How crystals of four elements compare in volume per atom and minimum direct gap

For 9 crystals of four elements, we calculated the volume per atom and minimum direct gap with r2SCAN+rVV10, using VASP, and gathered the results in the table. The average atomic mass comes from the chemical formula rather than from the calculations.

```
crystal            volume per atom (Å³)  mean atomic mass (u)  minimum direct gap (eV)
ScAl4GaN6 (P3m1)                  11.17                    26                    3.387
Al2PbB2O7 (R32)                   13.97                    33                    5.231
ScAl2BiO6 (I-42m)                  9.98                    40                    3.183
MgZnW2O8 (P2)                     10.89                    49                    3.537
LuAlGaN3 (Imm2)                   10.37                    52                    2.430
AlBSbAs (P3m1)                    20.61                    59                    1.169
HfSn2Se3S3 (Cm)                   24.64                    83                    1.136
W4TeSe3S4 (Pm)                    20.14                   102                    1.359
Tl3AsSeS2 (Cm)                    27.39                   119                    1.151
```

Of all the crystals here, Tl3AsSeS2 has the largest volume per atom (27.39 Å³) and ScAl2BiO6 the smallest (9.98 Å³). Crystals with a larger volume per atom tend to have a smaller minimum direct gap, though not in every case. Al2PbB2O7 and ScAl2BiO6 go against this trend. Al2PbB2O7 has the larger volume per atom (13.97 Å³ against 9.98 Å³), yet its minimum direct gap is larger, at 5.231 eV against 3.183 eV. The same thing happens with ScAl4GaN6 and LuAlGaN3. With 11.17 Å³, ScAl4GaN6 has the larger volume per atom of the two (LuAlGaN3 has 10.37 Å³), and still its minimum direct gap is larger, at 3.387 eV against 2.430 eV for LuAlGaN3.